**Crystals that contain carbon: minimum optical phonon frequency and elastic constant C12**

Below are the minimum optical phonon frequency and elastic constant C12 of 9 crystals that contain carbon. The calculations used PBEsol as implemented in GPAW.

```json
[
  {"crystal": "LiGaC", "structure": "half-Heusler", "min. optical phonon at Γ (cm⁻¹)": 448, "C12 (GPa)": 30.4},
  {"crystal": "TiSiC2", "structure": "P-4m2", "min. optical phonon at Γ (cm⁻¹)": 255, "C12 (GPa)": 69.0},
  {"crystal": "HfSiC2", "structure": "P-4m2", "min. optical phonon at Γ (cm⁻¹)": 210, "C12 (GPa)": 64.7},
  {"crystal": "Si7GeC8", "structure": "F-43m", "min. optical phonon at Γ (cm⁻¹)": 200, "C12 (GPa)": 136.5},
  {"crystal": "HfSiC2", "structure": "P3m1", "min. optical phonon at Γ (cm⁻¹)": 159, "C12 (GPa)": 103.0},
  {"crystal": "Si2SnC3", "structure": "P3m1", "min. optical phonon at Γ (cm⁻¹)": 131, "C12 (GPa)": 92.0},
  {"crystal": "Si7PbC8", "structure": "F-43m", "min. optical phonon at Γ (cm⁻¹)": 129, "C12 (GPa)": 130.0},
  {"crystal": "Hf2TaNbC4", "structure": "P4/mmm", "min. optical phonon at Γ (cm⁻¹)": 116, "C12 (GPa)": 197.6},
  {"crystal": "MoSi3C4", "structure": "P3m1", "min. optical phonon at Γ (cm⁻¹)": 113, "C12 (GPa)": 139.1}
]
```

Crystals with a higher minimum optical phonon frequency mostly have a lower elastic constant C12. Si7GeC8 and Si2SnC3 run counter to this tendency. The minimum optical phonon frequency of Si7GeC8 (200 cm⁻¹) exceeds that of Si2SnC3 (131 cm⁻¹), whereas the elastic constant C12 of Si7GeC8 (136.5 GPa) is higher than that of Si2SnC3 (92.0 GPa). The elastic constant C12 ranges from 30.4 GPa for LiGaC to 197.6 GPa for Hf2TaNbC4.